For 17 crystals of four elements we calculated the Young's modulus, bulk modulus and volume per atom with MACE-MPA-0 in MACE 0.3.16, and the table collects the results. Keep in mind that the mean atomic mass comes from the formula, not from the calculations.

| crystal | structure | Young's modulus (GPa) | bulk modulus (GPa) | volume per atom (Å³) | mean atomic mass (u) |
|---|---|---|---|---|---|
| PdPt3Te5Se3 | R3 | 68.52 | 74.3 | 23.1 | 130.5 |
| TaWSi2Ge2 | C2/m | 324.96 | 190.2 | 14.9 | 94.4 |
| GaIn3Sb3P | Cm | 50.75 | 44.3 | 32.0 | 101.3 |
| Al4AsP2N | R3m | 93.90 | 96.0 | 18.7 | 32.4 |
| Ta4Nb2C2N | P1 | 269.87 | 271.5 | 13.9 | 105.3 |
| Ba2TaInO6 | P4/mmm | 199.56 | 135.7 | 14.9 | 66.6 |
| In4SbAsN2 | P3m1 | 35.31 | 57.7 | 23.5 | 85.5 |
| ScInB2O6 | R32 | 186.45 | 149.7 | 10.6 | 27.7 |
| Fe4NiPtB6 | C2/m | 242.60 | 247.2 | 8.4 | 45.2 |
| Cr6Cu2CN | Fm-3m | 250.30 | 201.8 | 10.9 | 46.5 |
| AlB2Sb2As | P3m1 | 106.16 | 92.2 | 20.1 | 61.2 |
| MnCoTeSe | P3m1 | 72.29 | 63.1 | 18.7 | 80.1 |
| CaZrMoO6 | P312 | 100.81 | 86.2 | 14.1 | 35.9 |
| ZrHfTiN3 | C2/c | 334.15 | 259.9 | 11.3 | 59.9 |
| MgTi4CoO8 | F-43m | 130.16 | 180.8 | 11.2 | 28.8 |
| AlFePdRh | Pmmm | 124.49 | 185.7 | 14.0 | 73.0 |
| AlGa2In2As5 | C2 | 67.67 | 59.2 | 26.0 | 77.1 |

The bulk modulus spans from 44.3 GPa for GaIn3Sb3P up to 271.5 GPa for Ta4Nb2C2N. The Young's modulus and the bulk modulus mostly go up together here. Where the Young's modulus is higher, the bulk modulus is usually higher too. One pair that breaks the pattern is Ba2TaInO6 and AlFePdRh. The Young's modulus of Ba2TaInO6 is 199.56 GPa and that of AlFePdRh is 124.49 GPa, yet the bulk modulus of Ba2TaInO6, 135.7 GPa, is lower than the 185.7 GPa of AlFePdRh. Comparing TaWSi2Ge2 with Fe4NiPtB6 likewise goes against the trend. With 324.96 GPa, TaWSi2Ge2 has a higher Young's modulus than Fe4NiPtB6 at 242.60 GPa, but TaWSi2Ge2 ends up with a bulk modulus of 190.2 GPa, which is lower than the 247.2 GPa we get for Fe4NiPtB6. For the 3 crystals that contain antimony, the bulk modulus averages 64.7 GPa, compared with 157.2 GPa for the remaining ones.